Calculated distance to the site's neighbours and substitution energy of boron-doped crystals

For 10 boron-doped crystals we give the distance to the site's neighbours and substitution energy. All values were computed with MACE-MPA-0 using MACE 0.3.16.

```
crystal	crystal structure	defect	mean distance to neighbours (Å)	substitution energy (eV)
Si3GeO8	P-4	B-doped, cell of 24 atoms	1.4833	3.79
ZrTiN2	R-3m	B-doped, cell of 32 atoms	2.2484	1.87
Hf4C3N	R-3m	B-doped, cell of 32 atoms	2.3400	1.72
GaAs	zinc blende	B-doped, cell of 32 atoms	2.2024	1.69
SiGe	P2_1	B-doped, cell of 32 atoms	2.1255	0.98
GaAlN2	Pmc2_1	B-doped, cell of 32 atoms	1.6720	0.58
Si4Ge3C	P-43m	B-doped, cell of 32 atoms	2.0074	0.11
TaNbC2	R-3m	B-doped, cell of 28 atoms	2.2728	-0.27
SiC2N4	Pn-3m	B-doped, cell of 28 atoms	1.2966	-0.33
Si4SnC	P3m1	B-doped, −1.6% biaxial strain in the (0001) plane, cell of 24 atoms	2.1364	-0.60
```

The distance to the site's neighbours does not follow the substitution energy in any evident way in these data.

Energies are given for neutral defects, taking the pure elements as the source and sink of atoms.